## Crystals of three elements: transverse speed of sound, shear modulus and formation energy from calculation

Using PBEsol as implemented in the unnamed plane-wave code, we computed the transverse speed of sound, shear modulus and formation energy of 8 crystals of three elements, and the table shows them side by side.

| crystal | transverse speed of sound (km/s) | shear modulus (GPa) | formation energy (eV/atom) |
|---|---|---|---|
| Ca2Ir2O5 (Pbam) | 2.74 | 65.68 | -1.630 |
| Th3ScAs4 (Pm-3m) | 2.42 | 50.04 | -1.324 |
| Ca3SiTe (P-6m2) | 2.27 | 16.16 | -0.778 |
| Al5AsP4 (I-4) | 4.09 | 44.41 | -0.549 |
| LiCo2Si (Heusler) | 4.44 | 127.29 | -0.458 |
| Ni2SiGe (Pmm2) | 2.90 | 63.16 | -0.386 |
| GaCuTe2 (R3m) | 1.82 | 19.88 | -0.186 |
| Ge2SnN4 (P2_1/m) | 3.14 | 54.48 | 0.006 |

Across the table, formation energies run from -1.630 eV/atom for Ca2Ir2O5 to 0.006 eV/atom for Ge2SnN4. Knowing the formation energy of a crystal here says little about its transverse speed of sound.